Calculated values of mean nearest-neighbour distance and effective electron mass are reported here for 15 crystals of four elements. They were obtained with the unnamed code at the rVV10 level.

| crystal | structure | mean nearest-neighbour distance (Å) | electron mass (mₑ) |
|---|---|---|---|
| Ga4Te2SeS | Cm | 2.5079 | 0.12 |
| GaAsP2S6 | R3 | 2.2176 | 1.26 |
| H4CSN2 | P2_12_12 | 1.1514 | 1.21 |
| PH13C16O2 | P-1 | 1.1947 | 2.04 |
| Ba2GeSnF8 | P4mm | 2.3025 | 0.67 |
| HfPtPbO4 | I4mm | 2.0417 | 0.37 |
| Si3Ge2SnC6 | P-62m | 1.8597 | 0.46 |
| Pd2SiGeS6 | Cm | 2.2509 | 0.45 |
| H4CSN2 | Pnma | 1.1519 | 1.52 |
| SeC2S2N2 | Pnma | 1.4790 | 0.75 |
| H4SeCN2 | P2_12_12 | 1.1727 | 1.23 |
| Ge4SnTe4S | R3m | 2.8544 | 0.25 |
| Ga4TeSe2S | Cm | 2.4894 | 0.11 |
| SiH9C3Cl | P2_1/m | 1.2278 | 0.53 |
| AlB2PN2 | Cm | 1.6021 | 0.47 |

On the whole, the effective electron mass tends to be smaller where the mean nearest-neighbour distance is larger. GaAsP2S6 and SiH9C3Cl provide a counterexample. The mean nearest-neighbour distance of GaAsP2S6 is larger (2.2176 Å against 1.2278 Å), but the effective electron mass of GaAsP2S6 is larger (1.26 mₑ against 0.53 mₑ). Although the mean nearest-neighbour distance is nearly identical for PH13C16O2 (1.1947 Å) and H4SeCN2 (1.1727 Å), their effective electron masses differ markedly, at 2.04 mₑ and 1.23 mₑ. PH13C16O2 shows the largest effective electron mass of all entries, 2.04 mₑ. At the other end of the range lies Ga4TeSe2S, with 0.11 mₑ. Calculations of this kind do not show whether all of these crystals can be made, and some of them exist only on paper.